**Results for point defects in crystals that contain oxygen: maximum atomic spin moment and gap between filled and empty levels**

Below are the maximum atomic spin moment and gap between filled and empty levels of 18 point defects in crystals that contain oxygen, all calculated with PBEsol in CP2K 2026.2. For the geometries, I used structures relaxed with r2SCAN.

```
crystal	crystal structure	defect	max. spin moment of an atom (μB)	gap between filled and empty levels (eV)
TaNbAl2O8	Cm	4.17% P	0.70	0.75
HfSiO4	I4_1/amd	Ru-doped, cell of 48 atoms	2.96	0.63
HfGeO4	I4_1/a	P-doped, cell of 24 atoms	0.61	0.52
ZnSiO3	Imm2	8.33% N	0.75	0.46
BaAlBO3F2	P-62c	Al vacancy, cell of 47 atoms	0.77	0.37
SiGeO4	Cm	25% B	0.45	0.27
CrPb2O5	C2/m	Cr-on-Pb antisite (5-fold site), cell of 32 atoms	3.02	0.21
CaSnO3	R-3	Bi-doped, cell of 40 atoms	0.24	0.17
RbReO4	I4_1/a	W-doped, cell of 48 atoms	0.26	0.07
LaAlO3	R-3c	Cu-doped, cell of 70 atoms	0.00	0.00
RbHf2GaO6	P4/mmm	Ga-on-Hf antisite, cell of 30 atoms	0.33	0.00
MgO	rock salt	Cu-doped, cell of 32 atoms	0.64	0.00
NbInO4	P2/c	Zn-doped, cell of 24 atoms	0.15	0.00
Mg4HfTiO8	P222_1	Mg vacancy (site 2 of 3), cell of 27 atoms	0.57	0.00
ScTaO4	P2/c	25% Hf	0.15	0.00
TiO2	I4_1/amd	La-doped, cell of 30 atoms	0.22	0.00
PbSb2O6	P-31m	W-doped, cell of 54 atoms	0.62	0.00
Ta2O5	Pmmn	5% C	0.00	0.00
```

On the whole, the maximum atomic spin moment rises with the gap between filled and empty levels in this table. Bi-doped CaSnO3 and Cu-doped MgO go the other way. The gap between filled and empty levels is 0.17 eV for Bi-doped CaSnO3 and 0.00 eV for Cu-doped MgO, so larger for Bi-doped CaSnO3, but the maximum atomic spin moment of Bi-doped CaSnO3 is smaller, 0.24 μB against 0.64 μB. On average, the maximum atomic spin moment is 1.39 μB for the 3 crystals that contain silicon and 0.55 μB for the others.